This table holds calculated minimum direct gap and formation energy for 9 crystals of space group P-6m2. The calculations used PBE+D3(BJ) and were run in the unnamed plane-wave code.

| crystal | minimum direct gap (eV) | formation energy (eV/atom) |
|---|---|---|
| AlB7N8 | 2.7 | −0.837 |
| W3MoSe8 | 1.3 | −0.590 |
| W2Se3S | 1.0 | −0.653 |
| Mo2Se3S | 0.9 | −0.757 |
| BP | 0.7 | 0.013 |
| InS | 0.7 | −0.598 |
| AlBPN | 0.5 | −0.440 |
| GaTlS2 | 0.3 | −0.413 |
| GaInTe2 | 0.3 | −0.275 |

Crystals with a larger minimum direct gap mostly have a lower formation energy. An exception to this is W3MoSe8. Its minimum direct gap (1.3 eV) is larger than that of Mo2Se3S (0.9 eV), yet its formation energy (−0.590 eV/atom) is higher than the −0.757 eV/atom of Mo2Se3S. Another exception concerns BP and GaTlS2: BP has the larger minimum direct gap (0.7 eV against 0.3 eV), yet its formation energy of 0.013 eV/atom is higher than the −0.413 eV/atom of GaTlS2.